Calculated density and mean nearest-neighbour distance for crystals of the CdI2 type that contain ruthenium

This table gives 8 crystals of the CdI2 type that contain ruthenium with their density and mean nearest-neighbour distance, calculated in UPET with PET-OMat-S. The mean atomic mass is fixed by the formula and is not a result of the runs.

```
crystal  density (g/cm³)  mean atomic mass (u)  mean nearest-neighbour distance (Å)
Ir2Ru               18.8                161.84                               2.6934
IrRu2               15.5                131.45                               2.6739
Rh2Ru               12.2                102.30                               2.6715
PtRu2               15.2                132.41                               2.6391
NiRu2               11.1                 86.94                               2.6192
CoRu2               11.2                 87.02                               2.5905
Al2Ru                5.7                 51.68                               2.5636
Co2Ru               10.0                 72.98                               2.5088
```

The density of Ir2Ru, 18.8 g/cm³, is the highest in the table. That of Al2Ru, 5.7 g/cm³, is the lowest. A higher mean atomic mass generally goes with a higher density here, though not in every case. PtRu2 and IrRu2 go against this: PtRu2 has the higher mean atomic mass (132.41 u against 131.45 u) but the lower density (15.2 g/cm³ against 15.5 g/cm³). In the series Co2Ru 10.0 g/cm³, Rh2Ru 12.2 g/cm³, Ir2Ru 18.8 g/cm³, one element moves down its group and density increases at every step.